## On the minimum direct gap, ionisation energy and electron affinity of sheets that contain phosphorus

For 8 sheets that contain phosphorus, the minimum direct gap, ionisation energy and electron affinity were calculated with PBE using VASP, and the results are given in the following table. The crystal structures had been relaxed with PBEsol before these calculations were made.

| crystal | minimum direct gap (eV) | ionisation energy (eV) | electron affinity (eV) |
|---|---|---|---|
| CdSnP2S6 | 2.1 | 5.59 | 3.726 |
| PbP | 0.7 | 5.32 | 4.663 |
| CoPS4 | 1.0 | 5.69 | 4.879 |
| GeP | 1.8 | 5.60 | 3.940 |
| AsP | 0.7 | 4.48 | 3.901 |
| SiP | 1.9 | 5.76 | 3.904 |
| SbP | 0.3 | 3.95 | 3.680 |
| AlPS4 | 2.2 | 6.19 | 4.058 |

The largest minimum direct gap in the table was that of AlPS4 (2.2 eV), and the smallest was that of SbP (0.3 eV). The ionisation energy and the minimum direct gap generally rose together: a higher ionisation energy mostly went with a larger minimum direct gap. Compared with CdSnP2S6, CoPS4 had a higher ionisation energy, 5.69 eV against 5.59 eV, and yet a smaller minimum direct gap, 1.0 eV against 2.1 eV, contrary to the tendency. Although their ionisation energy was almost identical, 5.69 eV for CoPS4 and 5.76 eV for SiP, the two differed clearly in minimum direct gap, with 1.0 eV against 1.9 eV.